Calculated values of outward shift of the neighbours and maximum shift of a host atom across point defects in crystals that contain oxygen

For 10 point defects in crystals that contain oxygen, the outward shift of the neighbours and maximum shift of a host atom were calculated with MACE-MPA-0+D3(BJ) using MACE 0.3.16, and the results are collected in the table below.

```
crystal,crystal structure,defect,mean outward shift of neighbours (Å),max. shift of a host atom (Å)
MgZnCd2O4,R3m,"Cd-on-Zn antisite, cell of 32 atoms",0.166,0.228
B2O3,P3_121,"O vacancy (site 2 of 2), cell of 44 atoms",-0.283,0.362
LaFeO3,R-3c,"La vacancy, cell of 29 atoms",0.242,0.243
ZrHfO4,Pc,"Hf vacancy, cell of 23 atoms",0.234,0.812
SiGeN2O,Cm,"O vacancy (next to 2 Si), cell of 29 atoms",-0.245,0.254
Li4TaAlO6,Amm2,"Al-on-Li antisite (5-fold site), cell of 36 atoms",-0.193,0.295
MgZnO2,P-3m1,"Mg-on-Zn antisite (site 1 of 2), cell of 48 atoms",-0.028,0.033
Na4SiGeO6,Cm,"O vacancy (site 3 of 8), cell of 23 atoms",-0.306,0.410
ZrTi3O8,Pmm2,"O vacancy (site 5 of 6), cell of 47 atoms",0.210,0.601
MgZn4O5,R3m,"Zn vacancy (site 4 of 4), cell of 29 atoms",0.149,0.154
```

In terms of outward shift of the neighbours, the extremes are the La vacancy in LaFeO3 (0.242 Å) and the O vacancy in Na4SiGeO6 (-0.306 Å). No clear trend links the maximum shift of a host atom to the outward shift of the neighbours across this set.